The following 12 sheets that contain platinum are listed with their electron affinity and ionisation energy, as calculated with LDA in the program GPAW 26.7.0. Structural relaxation was done beforehand with PBE+D3(BJ), a different method from that of the calculations themselves.

```json
[
  {"crystal": "PtTe2", "form": "turned 180°, Te over Te", "electron affinity (eV)": 4.389, "ionisation energy (eV)": 4.73},
  {"crystal": "PtSe2", "form": "2 layers", "electron affinity (eV)": 4.905, "ionisation energy (eV)": 5.05},
  {"crystal": "Pt3Se4S2", "form": "2 layers", "electron affinity (eV)": 4.934, "ionisation energy (eV)": 5.24},
  {"crystal": "PtPBr", "form": "3 layers", "electron affinity (eV)": 4.908, "ionisation energy (eV)": 5.35},
  {"crystal": "HfPt2Se6", "form": "2 layers", "electron affinity (eV)": 4.957, "ionisation energy (eV)": 5.45},
  {"crystal": "TiPtSnSe6", "form": "single layer", "electron affinity (eV)": 5.085, "ionisation energy (eV)": 5.48},
  {"crystal": "Pt2SnSe6", "form": "single layer", "electron affinity (eV)": 4.619, "ionisation energy (eV)": 5.60},
  {"crystal": "PtSnSe4", "form": "single layer", "electron affinity (eV)": 4.815, "ionisation energy (eV)": 5.61},
  {"crystal": "PtSeS", "form": "single layer", "electron affinity (eV)": 4.668, "ionisation energy (eV)": 6.08},
  {"crystal": "PtSnSe2S2", "form": "single layer", "electron affinity (eV)": 5.027, "ionisation energy (eV)": 6.12},
  {"crystal": "PtSnS4", "form": "3 layers", "electron affinity (eV)": 5.204, "ionisation energy (eV)": 6.18},
  {"crystal": "PtS2", "form": "single layer", "electron affinity (eV)": 4.825, "ionisation energy (eV)": 6.56}
]
```

In this table, the electron affinity and the ionisation energy show no clear relation to each other. The highest ionisation energy in the table belongs to PtS2 (6.56 eV), the lowest to PtTe2 (4.73 eV). Taking the 5 crystals that contain sulfur as a group, their mean ionisation energy is 6.04 eV. The remaining crystals average 5.32 eV.